Using VASP at the PBEsol level, we calculated the Poisson's ratio, Debye temperature and Young's modulus of 12 crystals of two elements. The results are tabulated below. Unlike the other columns, the mean atomic mass requires no calculation, as it is fixed by the formula.

```
crystal   structure  Poisson's ratio  mean atomic mass (u)  elastic Debye temperature (K)  Young's modulus (GPa)
Be5Co         F-43m           0.1517                    17                         1017.0                 321.64
Si5C3         P-43m           0.2184                    22                          886.2                 273.87
ZrSi           Cmcm           0.2361                    60                          526.0                 240.67
TaPd2          Immm           0.3345                   131                          332.3                 232.03
TiSe        WC type           0.2165                    63                          487.0                 219.99
AuPt        WC type           0.3838                   196                          222.8                 156.93
Ga3Pt2        P-3m1           0.3664                   120                          253.5                 122.57
WSe3         P6/mmm           0.2830                   105                          249.8                  80.19
SiSn3         P-4m2           0.2685                    96                          241.5                  68.66
MgZn           Pmma           0.3481                    45                          272.8                  51.74
PtPb2      fluorite           0.4101                   203                          125.6                  45.00
CaLa3    Cu3Au type           0.2583                   114                          168.7                  37.84
```

As a rule, though not in every case, the Young's modulus is higher where the Debye temperature is higher. The tendency does not hold for MgZn and AuPt. The Debye temperature is 272.8 K for MgZn and 222.8 K for AuPt, while the Young's modulus is 51.74 GPa and 156.93 GPa respectively, so the Young's modulus of MgZn is lower.